# Results for crystals of space group P-3m1: maximum zone-centre phonon frequency without LO shift, bulk modulus and Debye temperature

The table lists maximum zone-centre phonon frequency without LO shift, bulk modulus and Debye temperature for 8 crystals of space group P-3m1, calculated with PBE in the unnamed plane-wave code.

```
crystal     max. phonon at Γ, no LO shift (cm⁻¹)  bulk modulus (GPa)  elastic Debye temperature (K)
YGa2N3                                     597.7              176.02                         490.66
AlGaCu2O4                                  745.9              158.83                         529.01
YIn2N3                                     545.8              156.11                         469.12
Sn3Te2S                                    170.0               43.91                         226.00
GaInCu2O4                                  690.7              130.36                         374.84
YAl2N3                                     699.3              200.12                         734.45
GaIn2SbAs2                                 135.8               56.89                         195.96
La2Al3BiO9                                 755.5              190.10                         608.59
```

The bulk modulus is highest for YAl2N3 and lowest for Sn3Te2S, at 200.12 GPa and 43.91 GPa. The bulk modulus and the Debye temperature tend to rise together, with some exceptions. YGa2N3 and AlGaCu2O4 run against this: YGa2N3 has the higher bulk modulus (176.02 GPa against 158.83 GPa), yet its Debye temperature is lower, 490.66 K against 529.01 K. Replacing one element by the next one down its group lowers the bulk modulus at every step: YAl2N3 200.12 GPa, YGa2N3 176.02 GPa, YIn2N3 156.11 GPa.